Computed mean nearest-neighbour distance and density for a set of crystals of space group P-43m

For 14 crystals of space group P-43m, we report the mean nearest-neighbour distance and density as obtained from calculations with r2SCAN, run in VASP 6.6.1. Unlike the other columns, the mean atomic mass is not calculated in these runs. It is derived from the formula alone.

```
crystal    mean nearest-neighbour distance (Å)  density (g/cm³)  mean atomic mass (u)
SiGe3C4                                   1.93             5.25                  36.8
Be3CdSe4                                  2.32             4.74                  56.9
Cu3BiS4                                   2.33             5.41                  66.0
Cu3PSe4                                   2.35             5.44                  67.2
Zn4SeS3                                   2.35             4.46                  54.6
Zn4Se3S                                   2.39             5.03                  66.3
Ga4SbP3                                   2.42             4.61                  61.7
AlIn3As4                                  2.54             5.17                  83.9
Zn3Sb2P4                                  2.56             4.40                  62.6
Na3Ag5Se4                                 2.80             5.68                  77.0
MgCd3Te4                                  2.81             5.18                 109.0
MgHg3Te4                                  2.82             6.72                 142.1
Na3LiI4                                   2.89             2.95                  72.9
Y4Sb2Te3                                  3.02             4.40                 109.1
```

The mean atomic masses do not follow the densities in any clear way across this set. The density hardly separates SiGe3C4 (5.25 g/cm³) from MgCd3Te4 (5.18 g/cm³), while the mean atomic mass does: 36.8 u against 109.0 u. Among the crystals listed, the highest density belongs to MgHg3Te4 (6.72 g/cm³) and the lowest density to Na3LiI4 (2.95 g/cm³).